### Calculated band gap and effective electron mass for crystals that contain tantalum

Below are the band gap and effective electron mass of 7 crystals that contain tantalum. Each value comes from an mTASK calculation carried out in VASP. All structures had been relaxed with r2SCAN before the properties were calculated with a different method.

| crystal | band gap (eV) | electron mass (mₑ) |
|---|---|---|
| Li2TaBiO6 (R3) | 2.5 | 0.633 |
| Mg2TaAlO6 (Fm-3m) | 5.0 | 0.403 |
| LiTa2AgS6 (R3) | 1.2 | 0.514 |
| NaTaO2 (P6_3/mmc) | 2.4 | 1.453 |
| Ca2TaAlO6 (Fm-3m) | 4.9 | 0.835 |
| LiTaO2 (P6_3/mmc) | 2.4 | 1.450 |
| LiTa2AgSe6 (R3) | 1.1 | 0.506 |

The band gap does not follow the effective electron mass in any clear way here. At 1.453 mₑ, the effective electron mass of NaTaO2 is the largest in the table. At the other end stands Mg2TaAlO6, whose effective electron mass of 0.403 mₑ is the smallest. Calculations like these cannot confirm that every one of these crystals is obtainable, and a number of them exist only on paper.